**Computed band gaps for crystals of three elements**

Here are 8 crystals of three elements. Their band gaps were calculated with TPSS in Quantum ESPRESSO. The crystal structures used here were relaxed with PBEsol first. The mean atomic mass is not a computed result, it follows from the formula.

```
crystal	structure	mean atomic mass (u)	band gap (eV)
MoSi2C3	P3m1	31.36	0.0
AlCuO2	P3m1	30.63	0.0
TiMoS5	Pmn2_1	43.45	0.0
MoSiC2	P3m1	37.01	0.0
YCoO3	R-3c	39.17	0.5
Zr3Hf3N8	R-3m	65.80	0.8
HfTiO4	Cmmm	48.39	2.4
LaYO3	P3m1	55.16	4.3
```

Crystals with a larger band gap mostly have a higher mean atomic mass too. YCoO3 and TiMoS5 go against this: YCoO3 has the larger band gap (0.5 eV vs 0.0 eV), yet its mean atomic mass is lower (39.17 u vs 43.45 u). The band gap averages 0.0 eV over the 3 crystals that contain molybdenum and 1.6 eV over the rest.